# Crystals that contain hafnium: volume per atom and density

Below you'll find 9 crystals that contain hafnium with their volume per atom and density. These are calculated values. The method was PBE, run in VASP. The mean atomic mass was not calculated. It is read off from the formula of each crystal.

| crystal | structure | mean atomic mass (u) | volume per atom (Å³) | density (g/cm³) |
|---|---|---|---|---|
| Hf3H8 | Pm-3m | 49.4 | 9.1 | 9.0 |
| HfOF2 | P4/mmm | 58.1 | 12.3 | 7.8 |
| Hf3TiO3 | R-3m | 90.2 | 12.7 | 11.8 |
| NaYHf2F6 | Fm-3m | 58.3 | 16.9 | 5.7 |
| Hf3Be | I4/mmm | 136.1 | 19.0 | 11.9 |
| Hf3Co | Cu3Au type | 148.6 | 19.0 | 13.0 |
| Hf3Br | P-6m2 | 153.8 | 21.7 | 11.8 |
| Hf4Te | P4/nmm | 168.3 | 24.2 | 11.6 |
| ZrHf3S8 | P-3m1 | 73.6 | 25.1 | 4.9 |

Crystals with a higher mean atomic mass mostly have a larger volume per atom as well. It is a tendency, not a strict rule. Hf3Co is one case that doesn't fit. Its mean atomic mass of 148.6 u is higher than the 73.6 u of ZrHf3S8. Its volume per atom of 19.0 Å³ is smaller than the 25.1 Å³ of ZrHf3S8. The volume per atom of ZrHf3S8 is the largest here, 25.1 Å³. The volume per atom of Hf3H8 is the smallest, 9.1 Å³.